# Computed formation energy, mean nearest-neighbour distance and lattice parameter c across crystals of space group P-42m

Below are 14 crystals of space group P-42m with their formation energy, mean nearest-neighbour distance and lattice parameter c, as calculated in VASP with LAK. Unlike the other columns, the mean atomic mass needs no calculation beyond the formula.

| crystal | mean atomic mass (u) | formation energy (eV/atom) | mean nearest-neighbour distance (Å) | c (Å) |
|---|---|---|---|---|
| In4SbAs2P | 95 | −0.39 | 2.68 | 6.26 |
| LiTaCu2Te4 | 103 | −0.49 | 2.67 | 6.67 |
| In4SbAsP2 | 90 | −0.39 | 2.66 | 6.24 |
| Ga4Sb2AsP | 79 | −0.35 | 2.51 | 5.96 |
| Ga4SbAs2P | 73 | −0.41 | 2.48 | 5.82 |
| LiTaCu2Se4 | 79 | −0.82 | 2.48 | 6.24 |
| LiTaCu2S4 | 55 | −1.02 | 2.35 | 6.03 |
| Li2VCuS4 | 32 | −1.16 | 2.27 | 5.41 |
| LiVCu2S4 | 39 | −0.98 | 2.26 | 5.93 |
| ZrHf2MoO8 | 56 | −3.42 | 2.06 | 5.15 |
| ZrHf2NbO8 | 56 | −3.52 | 2.05 | 5.25 |
| ZrHf2TiO8 | 52 | −3.75 | 2.00 | 5.11 |
| ZrHf2GeO8 | 54 | −3.40 | 1.97 | 5.09 |
| ZrHf2SiO8 | 50 | −3.65 | 1.90 | 5.05 |

On the whole, the lattice parameter c and the mean nearest-neighbour distance go up together: a larger lattice parameter c tends to come with a larger mean nearest-neighbour distance. The trend breaks for LiTaCu2Se4 and Ga4Sb2AsP. LiTaCu2Se4 has a lattice parameter c of 6.24 Å and Ga4Sb2AsP one of 5.96 Å, yet the mean nearest-neighbour distance is 2.48 Å for LiTaCu2Se4 and 2.51 Å for Ga4Sb2AsP, so smaller for LiTaCu2Se4. Of all crystals in the table, In4SbAs2P has the largest mean nearest-neighbour distance (2.68 Å) and ZrHf2SiO8 the smallest mean nearest-neighbour distance (1.90 Å).